# Worked example: density of states near the Fermi level, band gap and lattice parameter a of crystals of space group R-3m that contain gallium

For this exercise we calculated the density of states near the Fermi level, band gap and lattice parameter a of 7 crystals of space group R-3m that contain gallium with vdW-DF-C09, using SIESTA, and collected the results in the table.

| crystal | DOS within 0.2 eV of the Fermi level (states/eV per atom) | band gap (eV) | a (Å) |
|---|---|---|---|
| GaSb | 0.0 | 0.000 | 4.37 |
| Li3Ga2 | 0.2 | 0.000 | 4.35 |
| Ga2Te3 | 0.3 | 0.000 | 4.11 |
| GaInSe2 | 0.3 | 0.000 | 4.06 |
| GaHgSe2 | 0.2 | 0.000 | 3.91 |
| Ga2Se3 | 0.2 | 0.000 | 3.76 |
| GaAgO2 | 0.1 | 0.000 | 2.98 |

Sorting the crystals by lattice parameter a does not bring any order into the density of states near the Fermi level. Compare GaSb and Li3Ga2. The lattice parameter a hardly differs (4.37 Å against 4.35 Å), while the density of states near the Fermi level differs clearly (0.0 states/eV per atom against 0.2 states/eV per atom).